Calculated maximum atomic spin moments are given for 13 crystals that contain oxygen. The calculations were done with r2SCAN in VASP 6.6.1. A separate method, PBE+U, was used earlier to relax the structures. No calculation gives the mean atomic mass. It is read from the formula.

<table>
<tr><th>crystal</th><th>structure</th><th>max. spin moment of an atom (μB)</th><th>mean atomic mass (u)</th></tr>
<tr><td>Rb3MnPtO4</td><td>Cmcm</td><td>3.59</td><td>63.38</td></tr>
<tr><td>MnFeIr2O6</td><td>C2/m</td><td>4.45</td><td>59.12</td></tr>
<tr><td>TlFeSiO4</td><td>P2_13</td><td>4.08</td><td>50.33</td></tr>
<tr><td>BaY2FeO5</td><td>P4/mbm</td><td>3.55</td><td>50.11</td></tr>
<tr><td>Cs2Cr6O13</td><td>C2/m</td><td>2.44</td><td>37.42</td></tr>
<tr><td>Li5Fe2Ir2O10</td><td>C2</td><td>4.02</td><td>36.36</td></tr>
<tr><td>V9Ag2O19</td><td>C2/m</td><td>1.39</td><td>32.61</td></tr>
<tr><td>K6NiO4</td><td>P6_3mc</td><td>1.61</td><td>32.48</td></tr>
<tr><td>KCr3As5O19</td><td>Cm</td><td>2.24</td><td>31.20</td></tr>
<tr><td>Rb2Li3FeO4</td><td>Ibam</td><td>3.90</td><td>31.16</td></tr>
<tr><td>Co3P2O8</td><td>P2_1/c</td><td>2.75</td><td>28.21</td></tr>
<tr><td>Mg2CoO3</td><td>Immm</td><td>2.62</td><td>25.92</td></tr>
<tr><td>K2Mn3Si5O14</td><td>P-1</td><td>4.49</td><td>25.31</td></tr>
</table>

At the top of the range in maximum atomic spin moment stands K2Mn3Si5O14, with 4.49 μB. At the bottom stands V9Ag2O19, with 1.39 μB. For these crystals, the maximum atomic spin moment cannot be told from the mean atomic mass. No clear relation is found.

These results do not establish that all of the crystals can be made. Some exist only on paper.